Crystals that contain oxygen: density and volume per atom

For 13 crystals that contain oxygen, the table gives the density and volume per atom as calculated in UPET at the PET-OMat-S level. Mean atomic masses need no calculation of the kind above. They are read off the chemical formula.

\begin{tabular}{lrrr}
\hline
crystal & density (g/cm³) & volume per atom (Å³) & mean atomic mass (u) \\
\hline
Al2SiO5 (Pnnm) & 3.1 & 11.02 & 20 \\
Ca2ZnCoSi4O12 (C2) & 3.7 & 11.55 & 25 \\
Li2Mn3SbO8 (C2/m) & 4.4 & 11.44 & 31 \\
ZrNbSi2O8 (I-4m2) & 4.6 & 11.10 & 31 \\
KNiO2 (I-42d) & 3.5 & 15.30 & 32 \\
MgZn2O3 (C2/m) & 5.6 & 10.03 & 34 \\
MgCd2Co3O6 (Cm) & 5.3 & 13.73 & 43 \\
Ba2ZrTiO6 (P4/mmm) & 6.0 & 14.14 & 51 \\
BaCu2O2 (I4\_1/amd) & 5.8 & 17.02 & 59 \\
Ba2TiPbO6 (P4/mmm) & 7.0 & 14.79 & 63 \\
La2TiBiO6 (Fm-3m) & 7.0 & 14.95 & 63 \\
VPb2SbO6 (Pmm2) & 8.4 & 13.49 & 68 \\
HfO2 (Pbcn) & 9.4 & 12.42 & 70 \\
\hline
\end{tabular}

The density ranges from 3.1 g/cm³ for Al2SiO5 to 9.4 g/cm³ for HfO2. There is a tendency for the density to be higher when the mean atomic mass is higher. The tendency does not hold for KNiO2 and Li2Mn3SbO8. Although KNiO2 has a higher mean atomic mass (32 u against 31 u), its density of 3.5 g/cm³ is lower than the 4.4 g/cm³ of Li2Mn3SbO8. Comparing KNiO2 with Li2Mn3SbO8, the heavier atoms point to a higher density for KNiO2. The larger volume per atom of KNiO2, 15.30 Å³ against 11.44 Å³, reverses this and makes KNiO2 the less dense crystal. Averaged over the 3 crystals that contain silicon, the density is 3.8 g/cm³. For the rest it is 6.2 g/cm³.